Defect formation energy and maximum shift of a host atom of point defects in crystals that contain phosphorus

Here the defect formation energy and maximum shift of a host atom of 7 point defects in crystals that contain phosphorus are shown. Each value was calculated in GPAW 26.7.0, with PBE as the method.

```
crystal     crystal structure                                                                      defect  defect formation energy (eV)  max. shift of a host atom (Å)
TaNbP2                   Imm2  Nb-on-Ta antisite, −2% biaxial strain in the (001) plane, cell of 36 atoms                        -0.167                            0.0
AlP               zinc blende                                           Al interstitial, cell of 55 atoms                         3.725                            0.1
InP               zinc blende                                          P-on-In antisite, cell of 32 atoms                         2.741                            0.1
In2AsP                    R3m                                  As vacancy (site 1 of 2), cell of 31 atoms                         2.268                            0.2
Al3As2P                  C222                                  As vacancy (site 2 of 3), cell of 23 atoms                         3.872                            0.3
TaP2                   I4/mmm                                                 P vacancy, cell of 26 atoms                        -0.552                            0.4
Al2In4AsP5                 Pm                                   P vacancy (site 4 of 5), cell of 23 atoms                         2.811                            0.5
```

The largest maximum shift of a host atom in the table is found for the P vacancy in Al2In4AsP5 (0.5 Å), and the smallest maximum shift of a host atom for the Nb-on-Ta antisite in TaNbP2 (0.0 Å). From these values, no clear connection between defect formation energy and maximum shift of a host atom can be drawn. When the mean maximum shift of a host atom is taken separately, 0.3 Å is obtained for the 3 crystals that contain arsenic and 0.2 Å for the others. All defects considered here are neutral. Their energies refer to atoms exchanged with the pure elements.